# Table of band gap, mean nearest-neighbour distance and density of states near the Fermi level for crystals that contain lithium

The following table holds calculated values of the band gap, mean nearest-neighbour distance and density of states near the Fermi level for 12 crystals that contain lithium. The calculations were done with PBE in VASP.

| crystal | structure | band gap (eV) | mean nearest-neighbour distance (Å) | DOS within 0.2 eV of the Fermi level (states/eV per atom) |
|---|---|---|---|---|
| Li2In | Cmcm | 0.0 | 2.83 | 0.3 |
| Li2Al4NiPt | R-3m | 0.0 | 2.55 | 0.2 |
| Li3In2 | R-3m | 0.0 | 2.85 | 0.2 |
| LiPdPt6 | P4/mmm | 0.0 | 2.74 | 1.1 |
| Li3AuI4 | I4/mmm | 0.0 | 2.93 | 0.1 |
| LiAl2Ni | Heusler | 0.0 | 2.55 | 0.3 |
| LiFeP | P4/nmm | 0.0 | 2.35 | 0.5 |
| Li2MgCd | Heusler | 0.0 | 2.90 | 0.4 |
| Li4InAuPb2 | R-3m | 0.0 | 2.85 | 0.3 |
| LiGd2ZnIn2 | P-6m2 | 0.0 | 2.95 | 0.7 |
| Li4InCuSn2 | R-3m | 0.0 | 2.75 | 0.3 |
| LiZrS2 | R3m | 0.0 | 2.62 | 0.4 |

No clear tendency is found when the density of states near the Fermi level is compared with the mean nearest-neighbour distance in this set. A clear difference in density of states near the Fermi level (0.1 states/eV per atom against 0.7 states/eV per atom) is found between Li3AuI4 and LiGd2ZnIn2, even though their mean nearest-neighbour distances (2.93 Å and 2.95 Å) are close.